## Films with (110) faces that contain strontium: calculated surface energy, work function and band gap

For 8 films with (110) faces that contain strontium I computed the surface energy, work function and band gap with PBEsol. The calculations were carried out in Quantum ESPRESSO, and the table summarizes the results.

| crystal | crystal structure | film | surface energy (J/m²) | work function (eV) | band gap (eV) |
|---|---|---|---|---|---|
| SrB6(110) | Pm-3m | 11.8 Å | 3.05 | 4.96 | 0.00 |
| SrLi4N2(110) | I4_1/amd | 6.7 Å | 1.45 | 3.10 | 0.00 |
| SrSi2(110) | I4_1/amd | 7.8 Å | 0.82 | 3.39 | 0.00 |
| BaSrCa8(110) | P4/m | 12.4 Å | 0.57 | 2.75 | 0.00 |
| SrSnP(110) | P4/nmm | 9.2 Å | 0.44 | 3.53 | 0.00 |
| Sr(110) | bcc | 13.2 Å | 0.40 | 2.54 | 0.00 |
| Ba3Sr(110) | Fm-3m | 13.7 Å | 0.37 | 2.49 | 0.00 |
| SrCu2N2(110) | P2/m | 5.0 Å | 0.21 | 2.65 | 0.00 |

In this set, the surface energy is highest for SrB6(110) and lowest for SrCu2N2(110), at 3.05 J/m² and 0.21 J/m² respectively. I observe a general tendency for the surface energy to be higher in crystals whose work function is larger, with some exceptions. The trend breaks down for SrSnP(110) relative to SrLi4N2(110). Its work function is larger, at 3.53 eV against 3.10 eV, but its surface energy is lower, at 0.44 J/m² against 1.45 J/m².